Defect formation energy and maximum shift of a host atom across point defects in crystals that contain thorium, calculated values

The defect formation energy and maximum shift of a host atom of 10 point defects in crystals that contain thorium are tabulated below. I obtained them from calculations with PET-MAD-S 1.6, carried out in UPET.

```
crystal  crystal structure                                                                     defect  defect formation energy (eV)  max. shift of a host atom (Å)
ThPt2          cubic Laves                                               Th vacancy, cell of 23 atoms                          −3.4                          0.723
ThAu                  Cmcm  H interstitial, +1.5% biaxial strain in the (001) plane, cell of 25 atoms                          −0.9                          0.136
ThSi2             I4_1/amd                                               Si vacancy, cell of 29 atoms                          −0.7                          0.153
Th2Ga               I4/mcm                                               Ga vacancy, cell of 23 atoms                           0.6                          0.089
ThB6                 Pm-3m                                           H interstitial, cell of 29 atoms                           1.1                          0.040
ThGa                  Pnma                                 Th vacancy (site 2 of 2), cell of 31 atoms                           1.7                          0.074
ThOsSi3               I4mm                                               Os vacancy, cell of 24 atoms                           2.3                          0.191
ThGaIr               P-62m                                               Th vacancy, cell of 26 atoms                           4.4                          0.183
ThCu2               P6/mmm                                          Ar interstitial, cell of 37 atoms                           4.6                          1.873
ThSiS               I4/mmm                                               Th vacancy, cell of 29 atoms                           4.7                          0.137
```

The maximum shift of a host atom ranges from 0.040 Å for the H interstitial in ThB6 to 1.873 Å for the Ar interstitial in ThCu2. I see no clear relation between maximum shift of a host atom and defect formation energy in this table. Defect energies are given for neutral defects, with atoms exchanged with the pure elements.